The table below lists maximum zone-centre phonon frequency without LO shift, density, minimum direct gap and minimum optical phonon frequency for 10 crystals of four elements, all calculated with PBEsol in VASP 6.6.1.

```
crystal     structure  max. phonon at Γ, no LO shift (cm⁻¹)  density (g/cm³)  minimum direct gap (eV)  min. optical phonon at Γ (cm⁻¹)
KNa2CuO2         I4mm                                   625             2.97                     1.88                               93
AlGaAsP          P3m1                                   427             3.91                     1.16                               50
Ti2SiGeO8       I-4m2                                   975             4.45                     2.80                              120
Mg4ZrSnO8       F-43m                                   760             4.54                     2.58                              150
Li2ZnCdF6          R3                                   456             4.57                     3.80                              119
YSc2AlN4         C2/m                                   656             4.78                     1.13                              -68
Be3CdTe3Se       Pmm2                                   515             5.33                     2.05                               52
NaHfCu3Se4      P-43m                                   296             5.70                     1.44                               72
Sr2CuAuO4        C2/m                                   621             6.99                     1.17                               62
YAlIn2N4         Cmmm                                   597             7.00                     0.48                               92
```

Li2ZnCdF6 comes out with the largest minimum direct gap, 3.80 eV. The smallest minimum direct gap belongs to YAlIn2N4, at 0.48 eV. In most cases the crystal with the larger minimum direct gap also has the higher minimum optical phonon frequency. Be3CdTe3Se and YAlIn2N4 don't fit this. The minimum direct gap of Be3CdTe3Se is larger (2.05 eV vs. 0.48 eV), but its minimum optical phonon frequency of 52 cm⁻¹ is lower than the 92 cm⁻¹ of YAlIn2N4. On average, the minimum direct gap is 0.92 eV for the 3 crystals that contain aluminium and 2.25 eV for the others.

Reading the phonon frequencies: a negative entry marks an imaginary mode, and that tells us the structure is not stable in this form.